The Debye temperature, Young's modulus, elastic constant C44 and mean nearest-neighbour distance of 15 crystals of space group P-6m2 are tabulated below. I obtained them from calculations with MACE-MPA-0, carried out in MACE.

```
crystal	elastic Debye temperature (K)	Young's modulus (GPa)	C44 (GPa)	mean nearest-neighbour distance (Å)
InAgBi2	110	25	16.56	3.00
Zn4Bi3Sb	118	25	14.28	2.79
Sr2Au2AsP	232	80	27.59	2.81
Ni2SbAs	326	130	52.86	2.50
TiCo4Ge	358	136	22.44	2.39
Co5Pd3	373	181	50.55	2.52
LuGaIn2O6	395	150	64.64	2.09
CuRu3	462	319	96.91	2.64
TaNb2CN2	506	310	76.18	2.23
TaMoN2	533	391	110.29	2.19
W4MoN5	579	552	189.72	2.17
RuMo3N4	600	369	108.23	2.15
TaNb5N6	664	466	173.61	2.21
TiMo2N3	729	452	156.25	2.16
VCrMo2N4	764	474	166.75	2.09
```

Of all entries, W4MoN5 shows the highest elastic constant C44 (189.72 GPa), while Zn4Bi3Sb shows the lowest elastic constant C44 (14.28 GPa). I see a tendency for the Young's modulus to follow the elastic constant C44: where the elastic constant C44 is higher, the Young's modulus is mostly higher too. One exception is Sr2Au2AsP: its elastic constant C44 is higher than that of TiCo4Ge (27.59 GPa against 22.44 GPa), yet its Young's modulus is lower (80 GPa against 136 GPa). I split the table into the 7 crystals that contain nitrogen and the remainder. The mean elastic constant C44 is 140.15 GPa in the first group and 43.23 GPa in the second.